### Volume per atom and band gap for crystals with the zinc-blende structure

10 crystals with the zinc-blende structure are listed below with their volume per atom and band gap. All values were calculated with r2SCAN in the unnamed plane-wave code.

| crystal | volume per atom (Å³) | band gap (eV) |
|---|---|---|
| LiF | 9.87 | 8.7 |
| NaF | 16.22 | 6.3 |
| KF | 25.32 | 5.8 |
| SrTe | 51.68 | 3.2 |
| SrO | 21.77 | 2.9 |
| YbC | 19.60 | 0.0 |
| CuSb | 24.39 | 0.0 |
| AgO | 15.73 | 0.0 |
| AuBi | 32.34 | 0.0 |
| OsTe | 25.15 | 0.0 |

Of all entries, SrTe shows the largest volume per atom (51.68 Å³) and LiF the smallest volume per atom (9.87 Å³). In this set, the band gap is no guide to the volume per atom. Down the group, in the series LiF 9.87 Å³, NaF 16.22 Å³, KF 25.32 Å³, the volume per atom increases step by step. Of the listed crystals, 3 contain fluorine. Their mean volume per atom is 17.14 Å³, against 27.24 Å³ for the remainder.